Crystals of space group P2_1/m that contain sulfur: mean nearest-neighbour distance, band gap and lattice parameter b

Calculations with PBE in Quantum ESPRESSO gave the mean nearest-neighbour distance, band gap and lattice parameter b shown here. The set covers 7 crystals of space group P2_1/m that contain sulfur. Mean atomic mass comes from the formula, not from the calculations.

| crystal | mean nearest-neighbour distance (Å) | band gap (eV) | mean atomic mass (u) | b (Å) |
|---|---|---|---|---|
| SrSO3 | 1.7652 | 4.484 | 33.54 | 5.332 |
| ZrTiS4 | 2.4919 | 0.625 | 44.56 | 3.733 |
| BaCSNCl | 2.0158 | 4.121 | 46.17 | 4.664 |
| PbSO3 | 1.7622 | 3.185 | 57.45 | 5.420 |
| Cs2Na2TeS | 3.1775 | 2.051 | 78.58 | 5.093 |
| LaLuS3 | 2.7346 | 1.905 | 82.01 | 4.252 |
| Sn3S2 | 2.7031 | 0.000 | 84.05 | 4.067 |

The lattice parameter b is largest for PbSO3 and smallest for ZrTiS4. The two values are 5.420 Å and 3.733 Å. A larger band gap usually goes with a larger lattice parameter b in this table. SrSO3 goes against this. Its band gap is larger than that of PbSO3 (4.484 eV against 3.185 eV). Yet its lattice parameter b is smaller (5.332 Å against 5.420 Å).

The band gaps here come from PBE. They are usually smaller than measured values.